Crystals of three elements and their formation energy and mean nearest-neighbour distance

Below, 7 crystals of three elements are listed together with their formation energy and mean nearest-neighbour distance. All values were obtained from calculations with PBE in CP2K 2026.2.

```
crystal   structure  formation energy (eV/atom)  mean nearest-neighbour distance (Å)
Li9Bi2Sb       Immm                     -0.5606                               2.8781
Co2NiSi6       Immm                     -0.3923                               2.3143
AlMoGe       P3_212                     -0.2320                               2.6395
Mn2TeS         R-3m                     -0.3431                               2.6702
MgPbS2          R3m                     -0.8354                               2.6248
GeSnS4         Cmmm                     -0.0244                               2.4717
Zn2TeSe         R3m                     -0.5847                               2.5429
```

Among the crystals listed, Li9Bi2Sb has the largest mean nearest-neighbour distance, at 2.8781 Å, and Co2NiSi6 the smallest, at 2.3143 Å. The mean nearest-neighbour distance shows no clear dependence on the formation energy among these crystals.